For 13 crystals of three elements, the elastic constant C13 and shear modulus were calculated with HSE06 using the unnamed plane-wave code. The results are given in the table.

| crystal | structure | C13 (GPa) | shear modulus (GPa) |
|---|---|---|---|
| CdPbSe2 | P4/mmm | 24 | 28 |
| TaMo3N4 | P-3m1 | 212 | 248 |
| Ga2SiS | I-42d | 47 | 40 |
| NbAl5Pt2 | I4/mmm | 111 | 70 |
| NbWMo2 | P4/mmm | 157 | 122 |
| LaAlGa | P-6m2 | 33 | 56 |
| AlRu3Mo2 | P4/mmm | 240 | 130 |
| Ba4CaO5 | I4/m | 50 | 40 |
| Al2HgTe4 | P-42m | 22 | 18 |
| CuPd2Sn | P4/mmm | 131 | 49 |
| TaNbGe | I4/mmm | 126 | 62 |
| NbMoSi | P-62m | 159 | 130 |
| MgHgTe2 | I-42d | 33 | 14 |

For most pairs of crystals in the table, the one with the higher shear modulus also has the higher elastic constant C13. LaAlGa and Ba4CaO5 do not follow this trend. LaAlGa has the higher shear modulus (56 GPa against 40 GPa), but its elastic constant C13 is lower (33 GPa against 50 GPa). The same deviation occurs for NbAl5Pt2 relative to CuPd2Sn. The higher shear modulus belongs to NbAl5Pt2 (70 GPa vs. 49 GPa), but its elastic constant C13 is lower (111 GPa vs. 131 GPa). Among the listed crystals, the shear modulus is highest for TaMo3N4 (248 GPa) and lowest for MgHgTe2 (14 GPa).